Here are 15 point defects in crystals that contain calcium, each with its change in volume per atom and distance to the site's neighbours as calculated using MACE-MPA-0 in MACE.

| crystal | crystal structure | defect | change in volume (%) | mean distance to neighbours (Å) |
|---|---|---|---|---|
| CaBi2O4 | Imma | Si-doped, cell of 28 atoms | -4.713 | 1.69 |
| SrCaOsH6 | F-43m | Ru-doped, cell of 36 atoms | -0.099 | 1.72 |
| CaSb2O6 | P-31m | 16.7% N | 2.554 | 2.06 |
| CaF2 | fluorite | 7.69% Nb | -0.228 | 2.35 |
| CaAl2Si2 | P-3m1 | 16.7% Ga | 0.025 | 2.53 |
| CaCuO2 | P4/mmm | Sr-doped, cell of 32 atoms | 1.509 | 2.60 |
| CaRh2 | cubic Laves | Ni-doped, cell of 24 atoms | -0.911 | 2.63 |
| Ca3AsCl3 | Pm-3m | Se-doped, cell of 28 atoms | 1.316 | 2.81 |
| Ca4BiAs | I4mm | Ni-doped, cell of 30 atoms | 0.377 | 3.16 |
| Ca3Ag3SbAs2 | P-62m | Au-doped, cell of 54 atoms | -0.067 | 3.19 |
| Ca4As2O | I4/mmm | 10% Sn | 1.854 | 3.27 |
| CaAl2 | cubic Laves | 12.5% La | 0.661 | 3.35 |
| Ca3SnO | Pm-3m | 25% Bi | 0.872 | 3.50 |
| Ca2Au2Pb | P4/mbm | Bi-doped, cell of 30 atoms | 0.246 | 3.55 |
| CaCdPb | P-62m | 11.1% Sc | -1.591 | 3.62 |

There is no obvious pattern linking the distance to the site's neighbours to the change in volume per atom in this set. A similar distance to the site's neighbours need not mean a similar change in volume per atom. Si-doped CaBi2O4 and Ru-doped SrCaOsH6 are all but level on distance to the site's neighbours, at 1.69 Å and 1.72 Å, but their change in volume per atom comes to -4.713 % and -0.099 % respectively.